revTPSS calculations in VASP 6.6.1 gave the densities of states near the Fermi level listed here for 17 crystals of space group P4/mmm. Before these calculations, each structure was relaxed with r2SCAN. A note on the mass column. No calculation is needed for it. It comes from the chemical formula alone.

```
crystal    DOS within 0.2 eV of the Fermi level (states/eV per atom)  mean atomic mass (u)
CrMoO6                                                          0.49                    30
K2TiMoO6                                                        0.09                    32
Al5Ni                                                           0.37                    32
K2ZrMoO6                                                        0.10                    36
Sr2TiNbO6                                                       0.21                    41
BaSrCo2O6                                                       0.72                    44
Al3Mo                                                           0.52                    44
K2HfMoO6                                                        0.10                    45
Al6CuPt                                                         0.36                    53
Al2TeS                                                          0.35                    53
Al5Pt                                                           0.39                    55
TiAlBi2O6                                                       0.32                    59
NaLaPb2O6                                                       0.20                    67
ZrNbPb2O6                                                       0.44                    69
NbPb2BiO6                                                       0.20                    81
TaCo2Rh                                                         0.73                   100
ZnPtTeSe                                                        0.31                   117
```

Look at the density of states near the Fermi level and mean atomic mass columns side by side. No clear trend appears in this set. The mean density of states near the Fermi level is 0.10 states/eV per atom for the 3 crystals that contain potassium. It is 0.40 states/eV per atom for the others in the table.